# Band gaps in crystals of space group R-3 that contain tellurium, calculated values

The table holds 6 crystals of space group R-3 that contain tellurium. It lists their band gaps. FLEUR was used to compute these with PBEsol. Before these calculations, the structures had been relaxed with PBE. The mean atomic mass does not come from the calculations. The formula fixes it. Calculations with PBEsol usually underestimate band gaps compared with measurement.

```
crystal	mean atomic mass (u)	band gap (eV)
La2TeO6	55.71	3.43
Li6TeO6	20.40	3.17
WTeO6	50.93	1.63
V2Te3	96.94	0.00
Cr2Te3	97.36	0.00
VCrTe3	97.15	0.00
```

Crystals with a larger band gap mostly have a lower mean atomic mass. This is a tendency, not a strict rule. Compare La2TeO6 with Li6TeO6. The band gap is larger for La2TeO6, at 3.43 eV against 3.17 eV. The mean atomic mass of La2TeO6, 55.71 u, is nevertheless higher than that of Li6TeO6, 20.40 u. The 3 crystals that contain oxygen have a mean band gap of 2.74 eV. The remaining crystals average 0.00 eV.